Electron affinity, band gap and surface energy across films with (100) faces

Below are 8 films with (100) faces. For each, electron affinity, band gap and surface energy were computed with PBEsol in Quantum ESPRESSO 7.5.

| crystal | crystal structure | film | electron affinity (eV) | band gap (eV) | surface energy (J/m²) |
|---|---|---|---|---|---|
| AlGa2N3(100) | Cmc2_1 | 9.5 Å | 3.72 | 2.3 | 1.901 |
| GaAlN2(100) | Pca2_1 | 8.2 Å | 3.59 | 2.1 | 2.022 |
| GeO2(100) | Pbcn | 4.3 Å | 6.11 | 2.1 | 1.392 |
| Sr2MgB2S6(100) | C2/m | 4.8 Å | 2.42 | 2.0 | 0.526 |
| Ga3As2N(100) | Imm2 | 7.5 Å | 3.96 | 1.3 | 0.607 |
| MgZnCdO3(100) | Imm2 | 8.3 Å | 4.53 | 1.0 | 1.069 |
| Hg3SeS2(100) | I-4m2 | 8.4 Å | 4.81 | 0.6 | 0.204 |
| CdPb3Te4(100) | C2/m | 21.9 Å | 3.62 | 0.6 | 0.434 |

Crystals with a higher surface energy tend to have a larger band gap. MgZnCdO3(100) and Sr2MgB2S6(100) go against this. MgZnCdO3(100) has the higher surface energy (1.069 J/m² against 0.526 J/m²) but the smaller band gap (1.0 eV against 2.0 eV).